For 10 crystals that contain vanadium, the net spin moments per atom listed in the table are results of calculations carried out with GPAW at the PBE level. Mean atomic masses are included for reference and follow from the formulas rather than from any calculation. It should be kept in mind that such calculations cannot establish whether every one of these crystals can actually be made, and some are known only on paper.

<table>
<tr><th>crystal</th><th>mean atomic mass (u)</th><th>net moment per atom (μB)</th></tr>
<tr><td>VO2 (rutile)</td><td>27.65</td><td>0.33</td></tr>
<tr><td>CaV4Mn3O12 (Im-3)</td><td>30.03</td><td>0.95</td></tr>
<tr><td>NbV2MoO8 (Pmmm)</td><td>34.89</td><td>0.33</td></tr>
<tr><td>V4SeS7 (R3m)</td><td>42.26</td><td>0.23</td></tr>
<tr><td>LaVO3 (Pnma)</td><td>47.57</td><td>0.40</td></tr>
<tr><td>BaSrVSbO6 (Pm)</td><td>49.36</td><td>0.07</td></tr>
<tr><td>Ta3VS10 (P4mm)</td><td>65.31</td><td>0.07</td></tr>
<tr><td>RbVBr3 (P6_3/mmc)</td><td>75.22</td><td>0.60</td></tr>
<tr><td>HfV2MoSe8 (Cmmm)</td><td>84.01</td><td>0.26</td></tr>
<tr><td>V2Te3 (R-3)</td><td>96.94</td><td>0.81</td></tr>
</table>

Across the table, the mean atomic mass and the net spin moment per atom appear largely unrelated.